## Computed volume per atom and maximum atomic spin moment across crystals of three elements

Each row below is one of 8 crystals of three elements, with its volume per atom and maximum atomic spin moment as calculated by GPAW 26.7.0 using PBEsol.

| crystal | structure | volume per atom (Å³) | max. spin moment of an atom (μB) |
|---|---|---|---|
| Fe2PBr | R-3m | 14.58 | 1.0 |
| Fe2AsCl | P-6m2 | 15.48 | 1.9 |
| YNbFe4 | F-43m | 14.00 | 1.8 |
| LiVSe2 | R-3m | 17.94 | 1.8 |
| TiFePd6 | P4/mmm | 14.30 | 3.3 |
| Li3LaMn2 | P6/mmm | 18.79 | 3.4 |
| MnZnAs | P4/nmm | 16.39 | 2.8 |
| In3CoAu2 | P3m1 | 19.31 | 1.5 |

Among the crystals in the table, In3CoAu2 has the largest volume per atom at 19.31 Å³, and YNbFe4 has the smallest at 14.00 Å³. The volume per atom does not follow the maximum atomic spin moment in any obvious pattern within this set. Of the crystals in the table, 4 contain iron. Their mean volume per atom is 14.59 Å³, while the rest average 18.11 Å³.